**Films with (110) faces that contain titanium: mean nearest-neighbour distance and surface energy**

For 15 films with (110) faces that contain titanium, the mean nearest-neighbour distance and surface energy were calculated with r2SCAN in the unnamed plane-wave code and collected in the table below.

```
crystal         crystal structure    film  mean nearest-neighbour distance (Å)  surface energy (J/m²)
ZrTi2N2O(110)                I4mm  10.9 Å                                 2.10                  1.236
TiAlAg2(110)               P4/mmm   6.3 Å                                 2.73                  1.303
MgTi(110)               CsCl type  11.8 Å                                 2.86                  1.482
Ti2CN(110)                 P4/mmm  12.9 Å                                 2.09                  1.586
Hf3TiC2N2(110)               P4mm   6.8 Å                                 2.17                  1.641
Ti4Al5Ag(110)              P4/mmm   8.0 Å                                 2.76                  1.687
Hf2TiC3(110)               I4/mmm   9.0 Å                                 2.20                  1.777
TiAl(110)                  P4/mmm   4.0 Å                                 2.73                  1.838
Ti(110)                       fcc   8.6 Å                                 2.78                  2.012
TiPtGe(110)          half-Heusler   8.4 Å                                 2.51                  2.114
TiTaSi4(110)                 F222   6.2 Å                                 2.44                  2.581
TiNb2Mo3(110)              P4/mmm   6.7 Å                                 2.72                  2.596
TiRu2Si(110)              Heusler  10.5 Å                                 2.54                  2.705
TiTa4Mo5(110)              P4/mmm   6.8 Å                                 2.74                  2.820
Ti5Ru4W(110)               P4/mmm   8.6 Å                                 2.59                  2.825
```

At the two ends of the range of surface energy stood Ti5Ru4W(110) with 2.825 J/m² and ZrTi2N2O(110) with 1.236 J/m². The surface energy and the mean nearest-neighbour distance showed no clear relation in this table. Of the crystals in the table, 3 contain nitrogen. Their mean surface energy was 1.488 J/m², against 2.145 J/m² for the others.